**Crystals of space group Pmm2 that contain arsenic: density, lattice parameter a and band gap**

For 10 crystals of space group Pmm2 that contain arsenic, the density, lattice parameter a and band gap were calculated with TPSS, using VASP 6.6.1, and are given in the following table. The column of mean atomic masses does not derive from the calculations. It follows from the composition given by the formula.

```
crystal,density (g/cm³),a (Å),mean atomic mass (u),band gap (eV)
AlInAsP,4.182,4.09,62,1.1
BaPbAsBr,4.305,4.45,125,0.3
BaPbAsI,4.401,4.51,137,0.2
AlInSbAs,4.806,4.33,85,0.2
GaInAsP,4.885,4.09,73,0.3
InBAsP,5.020,3.45,58,0.0
GaIn3SbAs3,5.383,4.35,95,0.0
GaInSbAs,5.399,4.33,95,0.0
GaBSbAs,5.524,3.82,69,0.0
In4AsN3,6.438,3.70,72,0.0
```

The mean atomic mass and the lattice parameter a tend to rise together across the table. An exception is In4AsN3 compared with AlInAsP. Although In4AsN3 has the higher mean atomic mass, 72 u against 62 u, its lattice parameter a of 3.70 Å is smaller than the 4.09 Å of AlInAsP. The mean lattice parameter a is 3.88 Å over the 3 crystals that contain phosphorus and 4.21 Å over the remaining ones. Calculations of this kind do not establish whether all of these crystals can be made. Some of them exist only on paper.